## Survey of estimated Vickers hardness and formation energy across crystals of two elements

The estimated Vickers hardness and formation energy tabulated here were calculated for 11 crystals of two elements. The calculations used PET-OMat-S and were run in UPET. The mean atomic mass is not a calculated result but follows directly from the chemical formula.

```
crystal             estimated Vickers hardness (GPa)  formation energy (eV/atom)  mean atomic mass (u)
AlN (wurtzite)                                    19                     -1.4665                  20.5
Si3N4 (P6_3/m)                                    18                     -1.1613                  20.0
GaN (zinc blende)                                 16                     -0.5160                  41.9
BP (wurtzite)                                     24                     -0.4094                  20.9
InAs (zinc blende)                                 4                     -0.2348                  94.9
SiGe (zinc blende)                                 8                      0.0256                  50.4
InN (zinc blende)                                  8                      0.0368                  64.4
Si9Sn (I-4)                                        8                      0.0441                  37.1
Si5Sn3 (Amm2)                                      5                      0.1608                  62.1
SiSn (R-3m)                                        3                      0.2498                  73.4
Ge3C (R3m)                                         7                      0.5489                  57.5
```

The estimated Vickers hardness ranges from 3 GPa for SiSn up to 24 GPa for BP. Taken as a whole, the table suggests that a lower estimated Vickers hardness usually accompanies a higher mean atomic mass. An exception is BP compared with Si3N4: although the mean atomic mass of BP is higher (20.9 u against 20.0 u), its estimated Vickers hardness is higher (24 GPa against 18 GPa). Splitting the table, the 3 entries that contain tin average 5 GPa in estimated Vickers hardness, compared with 13 GPa for the others.